## A survey of elastic constant C11, transverse speed of sound and minimum optical phonon frequency in crystals of four elements

For 10 crystals of four elements, we collect here the elastic constant C11, transverse speed of sound and minimum optical phonon frequency as calculated with SevenNet-0 using SevenNet.

```
crystal      structure  C11 (GPa)  transverse speed of sound (km/s)  min. optical phonon at Γ (cm⁻¹)
Ti2TaSiC2        P-6m2      317.1                               3.5                            53.17
ZrHfMoN3          P3m1      274.9                               1.2                            23.10
Ti2ZnNiO6           R3      263.8                               3.2                           125.81
HfTaSiC            R3m      259.5                               2.5                           116.62
Ti3Co3Si2Ge        P-6      219.8                               2.9                            91.57
GeSnCO             R3m      162.3                               1.8                            93.96
AlIn2As2P        I-4m2       96.5                               2.3                            68.09
Cd5TeSe2S2       I-4m2       63.0                               1.6                            29.54
ScGaAu2Se4       P-3m1       57.4                               1.3                            10.20
CsNaPb2F6           R3       43.3                               1.3                            44.55
```

- The minimum optical phonon frequency and the transverse speed of sound tend to rise together, with a higher minimum optical phonon frequency generally accompanied by a higher transverse speed of sound.
- Still, there are departures from the trend, such as HfTaSiC and Ti2TaSiC2. Here HfTaSiC has the higher minimum optical phonon frequency, at 116.62 cm⁻¹ against 53.17 cm⁻¹, while its transverse speed of sound is lower, at 2.5 km/s against 3.5 km/s.
- Of all entries, Ti2TaSiC2 shows the highest transverse speed of sound, 3.5 km/s, and ZrHfMoN3 the lowest, 1.2 km/s.
- The 3 crystals that contain titanium have a mean transverse speed of sound of 3.2 km/s, compared with 1.7 km/s for the rest.